Calculated shear modulus and lattice parameter a for crystals of the Cu3Au type

The table lists shear modulus and lattice parameter a for 9 crystals of the Cu3Au type. All values were calculated with PET-MAD-S 1.6 in UPET.

```
crystal	shear modulus (GPa)	a (Å)
Au3Pd	28.8	4.0880
Ag3Au	29.0	4.1275
Ag3Pd	30.8	4.0605
AuPt3	42.4	3.9867
Al3Cu	43.8	3.8714
Cu3Pd	54.5	3.6704
Cu3Rh	58.6	3.6506
InPt3	63.8	4.0155
TiAl3	66.6	3.9588
```

Sort the crystals by shear modulus. The lattice parameter a then mostly falls along the list. So a higher shear modulus tends to go with a smaller lattice parameter a. InPt3 and Al3Cu are one exception. The shear modulus of InPt3 is higher (63.8 GPa against 43.8 GPa). But its lattice parameter a is larger (4.0155 Å against 3.8714 Å). Group the crystals. 3 of them contain gold, with a mean shear modulus of 33.4 GPa. The others give a mean of 53.0 GPa.